I ran PBEsol calculations in GPAW for 17 films with (110) faces and collected their work function and density of states near the Fermi level in the table below. Before these calculations, all structures had been relaxed with PBE.

```
crystal       crystal structure                     film  work function (eV)  DOS within 0.2 eV of the Fermi level (states/eV per atom)
AlPd(110)             CsCl type                   10.9 Å               4.902                                                      0.359
HfIrSi2(110)             Pmn2_1                    9.9 Å               4.761                                                      0.439
Al2PtRh(110)             P4/mmm                    6.6 Å               4.924                                                      0.327
Li2PtSb(110)              F-43m                   18.0 Å               4.063                                                      0.325
Nb3Mo4(110)                C2/m                    9.2 Å               3.852                                                      1.030
CuW(110)                 P4/mmm                    7.5 Å               4.489                                                      0.772
HfTiSi2(110)             Pmc2_1                    9.0 Å               3.469                                                      0.750
AlCo(110)             CsCl type                   16.2 Å               4.878                                                      0.489
LiMg2Ag(110)            Heusler                   11.8 Å               3.929                                                      0.470
TaC(110)              rock salt                    9.5 Å               4.066                                                      0.381
Nb(110)                     bcc                   11.7 Å               4.626                                                      1.437
Pt(110)                     fcc                    9.8 Å               5.396                                                      1.923
HfSi2(110)                    –  11 Å, Hf at the surface               3.389                                                      0.371
ScAg(110)             CsCl type                    7.3 Å               3.632                                                      1.240
NbVC2(110)               P4/mmm                    8.7 Å               3.947                                                      0.555
Hf2NbC3(110)                  –  10 Å, Nb at the surface               4.340                                                      0.506
HfTi3(110)               P4/mmm                   10.6 Å               4.067                                                      1.944
```

I find the highest density of states near the Fermi level for HfTi3(110), 1.944 states/eV per atom, and the lowest density of states near the Fermi level for Li2PtSb(110), 0.325 states/eV per atom. There is no consistent pattern linking work function to density of states near the Fermi level among these entries. The work function of TaC(110), 4.066 eV, is close to that of HfTi3(110), 4.067 eV. Their densities of states near the Fermi level are not close: 0.381 states/eV per atom for TaC(110) and 1.944 states/eV per atom for HfTi3(110).